Calculated with HSE06 in VASP 6.6.1, the minimum direct gap and lattice parameter a of 11 crystals of space group P2/m are collected in the table below. Unlike the other columns, the mean atomic mass comes from the formula rather than from the calculations.

| crystal | minimum direct gap (eV) | mean atomic mass (u) | a (Å) |
|---|---|---|---|
| Sc2GaInN4 | 3.068 | 41.3 | 5.403 |
| HfCd4SiO8 | 2.814 | 56.0 | 5.514 |
| Sc2AlInN4 | 2.712 | 36.0 | 5.369 |
| ScInAg2S4 | 2.563 | 63.0 | 6.693 |
| Cd4SiGeO8 | 2.432 | 48.5 | 5.468 |
| Cd4SiSnO8 | 2.320 | 51.7 | 5.534 |
| ScAg2BiS4 | 2.225 | 74.7 | 6.810 |
| YSc2InN4 | 1.863 | 43.7 | 5.645 |
| ScAg2SbS4 | 1.631 | 63.8 | 6.726 |
| ScAg2AsS4 | 1.475 | 58.0 | 6.509 |
| Pb3TeSe2 | 0.622 | 151.2 | 7.703 |

Crystals with a larger lattice parameter a mostly have a higher mean atomic mass as well. The tendency does not hold for YSc2InN4 and HfCd4SiO8. Of the two, YSc2InN4 has the larger lattice parameter a (5.645 Å against 5.514 Å), while its mean atomic mass is lower: 43.7 u against 56.0 u. Down one group of the periodic table, the series ScAg2AsS4 6.509 Å, ScAg2SbS4 6.726 Å, ScAg2BiS4 6.810 Å shows a lattice parameter a that increases at each step.